Data brief: elastic constant C13, lattice parameter a and elastic constant C33 of crystals of space group P4mm that contain ruthenium

Below are elastic constant C13, lattice parameter a and elastic constant C33 of 10 crystals of space group P4mm that contain ruthenium. None of the values is measured. They were computed in UPET with PET-MAD-S 1.6.

```
crystal    C13 (GPa)  a (Å)  C33 (GPa)
TiTaAlRu       123.5   3.00        154
NbAlPtRu       166.2   2.98        283
TiNbPtRu       165.3   2.95        273
PtRhRu2        181.7   2.69        396
ZnIrRuSn       134.5   3.13        314
NbCuPtRu       127.6   3.22        331
MgZrInRu        64.6   3.33         85
TiAlIrRu        99.7   3.06        394
Ta2NbRu4W      177.7   2.97        285
NbPtIrRu       174.0   2.76        382
```

The lattice parameter a and the elastic constant C13 tend to move in opposite directions. Crystals with a larger lattice parameter a mostly have a lower elastic constant C13. ZnIrRuSn and TiTaAlRu form an exception. ZnIrRuSn has a larger lattice parameter a (3.13 Å against 3.00 Å). Its elastic constant C13 is higher all the same (134.5 GPa against 123.5 GPa). At the top of the lattice parameter a range is MgZrInRu, with 3.33 Å. At the bottom is PtRhRu2, with 2.69 Å. Mean lattice parameter a: 2.92 Å for the 5 crystals that contain platinum, 3.10 Å for all others.